We calculated the net spin moment per atom, degree of spin polarisation near the Fermi level and density of states near the Fermi level of 8 crystals of space group P4/mmm with PBEsol, using GPAW, and the results are collected in the table. The mean atomic mass is not a calculated result. It follows directly from the formula.

```
crystal    net moment per atom (μB)  degree of spin polarisation (%)  DOS within 0.2 eV of the Fermi level (states/eV per atom)  mean atomic mass (u)
Fe2NiPd                        1.62                               46                                                      0.610                    69
Fe4Co3Pd                       2.06                               57                                                      0.677                    63
Fe5Co2Ni3                      1.73                               23                                                      0.961                    57
MnFe3Co2                       1.98                                3                                                      0.956                    57
VCr5Co4                        1.08                               54                                                      0.925                    55
MnCu3N                         0.59                               48                                                      0.454                    52
TiAl2BiO6                      0.10                              100                                                      0.281                    41
MnAl2                          0.39                                1                                                      0.570                    36
```

Of all the crystals listed, Fe4Co3Pd has the largest net spin moment per atom (2.06 μB) and TiAl2BiO6 the smallest (0.10 μB). There is a tendency here: where the net spin moment per atom is larger, the mean atomic mass is mostly higher as well. MnFe3Co2 does not fit this tendency: its net spin moment per atom is larger than that of Fe2NiPd (1.98 μB against 1.62 μB), yet its mean atomic mass is lower (57 u against 69 u).